Calculated work function and mean nearest-neighbour distance for films that contain tungsten

17 films that contain tungsten with their work function and mean nearest-neighbour distance, calculated with PBEsol in GPAW.

| crystal | crystal structure | film | work function (eV) | mean nearest-neighbour distance (Å) |
|---|---|---|---|---|
| ReW4(0001) | R-3m | 4.5 Å | 3.957 | 2.48 |
| W2Mo5(0001) | – | 13 Å, Mo at the surface | 4.056 | 2.61 |
| Nb3WC2(100) | – | 11 Å, W at the surface | 4.196 | 2.12 |
| W2Mo(001) | – | 14 Å, W at the surface | 4.248 | 2.67 |
| W3Mo2(100) | C2/m | 3.5 Å | 4.298 | 2.47 |
| W3Mo2Si10(110) | – | 11 Å, Mo at the surface | 4.304 | 2.54 |
| W2Mo3(001) | – | 8 Å, W at the surface | 4.325 | 2.64 |
| WN(10-10) | wurtzite | 7.5 Å | 4.424 | 1.97 |
| NbAl6W(010) | C2/m | 5.8 Å | 4.432 | 2.65 |
| VCrW(001) | – | 13 Å, Cr at the surface | 4.460 | 2.44 |
| W3Mo3Si2Ge4(10-10) | – | 8 Å, Si at the surface | 4.576 | 2.49 |
| Re2W5(110) | C2/m | 4.3 Å | 4.674 | 2.49 |
| WMo3(010) | Immm | 6.7 Å | 4.794 | 2.65 |
| W3Si4Ge2(101) | – | 9 Å, Ge at the surface | 4.896 | 2.57 |
| Mn2AlW(110) | Heusler | 8.3 Å | 4.904 | 2.49 |
| WMoSi4(110) | Cmme | 3.9 Å | 4.987 | 2.40 |
| IrW(001) | Pmma | 19.2 Å | 5.189 | 2.70 |

Of all entries, IrW(001) has the largest mean nearest-neighbour distance and WN(10-10) the smallest mean nearest-neighbour distance, with 2.70 Å and 1.97 Å. No clear link between work function and mean nearest-neighbour distance appears here.